For 12 crystals of four elements, we calculated the Poisson's ratio, transverse speed of sound and longitudinal speed of sound with SevenNet-l3i5, using SevenNet, and the results are collected in the table below.

```
crystal,Poisson's ratio,transverse speed of sound (km/s),longitudinal speed of sound (km/s)
MgZn2Cd3Te6 (P31m),0.340,1.608,3.27
Mg3Cd2Te3Se2 (Cm),0.334,1.745,3.50
CsLiMoO4 (F-43m),0.346,1.862,3.84
SiGeP2O (P2_1),0.160,2.550,4.01
Mg2GaAgS4 (Pmn2_1),0.349,2.399,4.99
ZrHf3Zn4O12 (R3),0.295,3.024,5.61
SrHf2PbO6 (Fm-3m),0.270,3.207,5.71
NiRuSiGe (Pmn2_1),0.355,2.773,5.85
Ta2MoCN2 (Amm2),0.397,2.477,5.98
CaSn2PbO6 (Fm-3m),0.263,3.409,6.01
Sr2HfNbO6 (P4/mmm),0.308,3.362,6.38
Y2Sc2GaN5 (R3m),0.289,4.101,7.53
```

The longitudinal speed of sound ranges from 3.27 km/s for MgZn2Cd3Te6 up to 7.53 km/s for Y2Sc2GaN5. The longitudinal speed of sound and the transverse speed of sound largely move together, so a higher longitudinal speed of sound mostly comes with a higher transverse speed of sound. An exception is Ta2MoCN2: its longitudinal speed of sound is higher than that of ZrHf3Zn4O12 (5.98 km/s against 5.61 km/s), yet its transverse speed of sound is lower (2.477 km/s against 3.024 km/s). Of the entries, 3 crystals contain magnesium, and their mean longitudinal speed of sound is 3.92 km/s, whereas the remaining crystals average 5.66 km/s.

Calculations of this kind do not show whether all of these crystals can be made, and some of them exist only on paper.